Calculated maximum atomic spin moment, density, volume per atom and lattice parameter b of crystals of space group Cmcm

We list 7 crystals of space group Cmcm in the table below. Each row shows the maximum atomic spin moment, density, volume per atom and lattice parameter b of one crystal. These values were computed with LDA in VASP 6.6.1.

| crystal | max. spin moment of an atom (μB) | density (g/cm³) | volume per atom (Å³) | b (Å) |
|---|---|---|---|---|
| Ni2Pt | 0.61 | 14.7 | 11.8 | 10.907 |
| FeHO2 | 0.93 | 5.0 | 7.4 | 11.418 |
| CrNiO4 | 1.00 | 4.6 | 10.5 | 7.864 |
| Co | 1.31 | 9.4 | 10.4 | 7.433 |
| VMnO4 | 1.93 | 4.5 | 10.5 | 8.149 |
| CrHO2 | 2.80 | 4.4 | 8.1 | 11.474 |
| EuSi6 | 6.55 | 4.3 | 17.9 | 10.019 |

Among these crystals, the maximum atomic spin moment is largest for EuSi6 (6.55 μB). It is smallest for Ni2Pt (0.61 μB). The table shows a tendency. The maximum atomic spin moment mostly falls as the density grows. Co and FeHO2 go against this tendency. The density of Co is higher, at 9.4 g/cm³ against 5.0 g/cm³. Yet its maximum atomic spin moment is larger, at 1.31 μB against 0.93 μB. With LDA, calculated volumes are usually a little too small. This makes the densities a little too high.